Formation energy and band gap of 9 crystals that contain scandium, from PBE calculations in VASP. Mean atomic mass follows from the formula, not from the calculations.

```
crystal,structure,formation energy (eV/atom),band gap (eV),mean atomic mass (u)
ScSbTe3,Immm,-0.4261,0.0,110
ScGeBiTe2Se2,Pmm2,-0.5502,0.0,106
MgScTlAg,F-43m,-0.2489,0.0,95
ScRh6AsP3,P-6,-0.8149,0.0,75
ScBAs2,Cm,-0.3968,0.0,51
Y2Sc2InN5,C2/m,-1.3555,0.7,45
LuYSc2O6,P-6m2,-3.5699,3.2,45
NaScSn2O6,C2/m,-2.0109,1.9,40
ScV2N2Cl,P-6m2,-1.0557,0.0,35
```

Where formation energy is higher, band gap is mostly smaller. MgScTlAg tops the table in formation energy with −0.2489 eV/atom, and LuYSc2O6 comes last with −3.5699 eV/atom.